For 10 oxygen interstitials, the table gives the maximum shift of a host atom, defect formation energy and density of states near the Fermi level as calculated with r2SCAN in the unnamed plane-wave code.

```
crystal,crystal structure,defect,max. shift of a host atom (Å),defect formation energy (eV),DOS within 0.4 eV of the Fermi level (states/eV per atom)
IrO2,P4_2/mnm,"O interstitial, cell of 25 atoms",0.683,3.68,0.4
Pt5Rh3,I4/mmm,"O interstitial, cell of 33 atoms",0.270,1.16,1.4
InMo6As,Pm-3,"O interstitial, cell of 33 atoms",0.300,0.94,0.5
OsMo3,Pm-3n,"O interstitial, cell of 33 atoms",0.226,-0.15,0.8
TiGe2,Fddd,"O interstitial, cell of 37 atoms",0.350,-0.78,0.4
PtSn4,Ccce,"O interstitial, cell of 31 atoms",0.321,-1.85,0.3
LaAs,rock salt,"O interstitial, cell of 33 atoms",0.307,-2.30,0.1
Hf2Pd,antifluorite,"O interstitial, cell of 25 atoms",0.141,-3.34,1.1
Ti2N,P4_2/mnm,"O interstitial, cell of 25 atoms",0.211,-4.39,0.5
Ti,hcp,"O interstitial, cell of 37 atoms",0.038,-6.11,1.0
```

- The table places the O interstitial in IrO2 at one end of the maximum shift of a host atom range, with 0.683 Å, and the O interstitial in Ti at the other, with 0.038 Å.
- Most crystals that have a larger maximum shift of a host atom show a lower density of states near the Fermi level.
- One departure is seen for the O interstitial in IrO2, whose maximum shift of a host atom of 0.683 Å is larger than the 0.307 Å of the O interstitial in LaAs, while its density of states near the Fermi level of 0.4 states/eV per atom is higher than the 0.1 states/eV per atom of the O interstitial in LaAs.

Defect energies on this page are for neutral defects, with atoms exchanged with the pure elements.